Minimum direct gaps of crystals of four elements

We take 7 crystals of four elements and compare their minimum direct gaps, calculated with HSE06@PBE using GPAW 26.7.0. Before these calculations, the structures had been relaxed with PBE. The formula alone gives the mean atomic mass. It does not depend on the calculations.

\begin{tabular}{lrrr}
\hline
crystal & structure & minimum direct gap (eV) & mean atomic mass (u) \\
\hline
Al4SiGeS10 & Pmn2\_1 & 3.1 & 33.08 \\
Al2GaInN4 & P-42m & 2.9 & 36.82 \\
HfMoH2O6 & R-3 & 3.6 & 37.24 \\
YAlGa2N4 & P-42m & 3.2 & 38.92 \\
TaBiP4O10 & Pc & 2.6 & 42.11 \\
Ga5InAs3P3 & P3m1 & 1.2 & 65.09 \\
CsPbIBr2 & Pmmm & 3.3 & 125.36 \\
\hline
\end{tabular}

There is no clear pattern between minimum direct gap and mean atomic mass across these crystals.